**Overview of mean nearest-neighbour distance, formation energy and density in crystals that contain carbon**

Values of mean nearest-neighbour distance, formation energy and density were calculated for 9 crystals that contain carbon using PBEsol in Quantum ESPRESSO and are tabulated here.

| crystal | structure | mean nearest-neighbour distance (Å) | formation energy (eV/atom) | density (g/cm³) |
|---|---|---|---|---|
| Si5GeC4 | R3m | 1.9377 | -0.0237 | 3.628 |
| Ti2CN | Cm | 2.1104 | -1.4715 | 5.271 |
| TiAlMoC | P6_3mc | 2.2589 | -0.5779 | 5.755 |
| Zr4CN3 | Cmmm | 2.2847 | -1.7444 | 7.229 |
| Nb3CN2 | C2/m | 2.1771 | -1.0375 | 8.238 |
| Ta2Nb2V2C5N | Pm | 2.0767 | -0.2416 | 9.215 |
| RuWC2 | P3m1 | 1.9633 | 0.5956 | 10.641 |
| Ta4Nb3C7 | R-3m | 2.2154 | -0.6667 | 11.754 |
| TiW2CN2 | P-6m2 | 2.1549 | -0.9088 | 12.697 |

- Ranked by formation energy, the crystals largely fall in the reverse order in mean nearest-neighbour distance, but the match is not exact.
- The tendency does not hold for TiAlMoC and Ti2CN. Although TiAlMoC has a higher formation energy (-0.5779 eV/atom against -1.4715 eV/atom), its mean nearest-neighbour distance is larger (2.2589 Å against 2.1104 Å).
- Zr4CN3 shows the largest mean nearest-neighbour distance in the table (2.2847 Å). The smallest mean nearest-neighbour distance belongs to Si5GeC4 (1.9377 Å).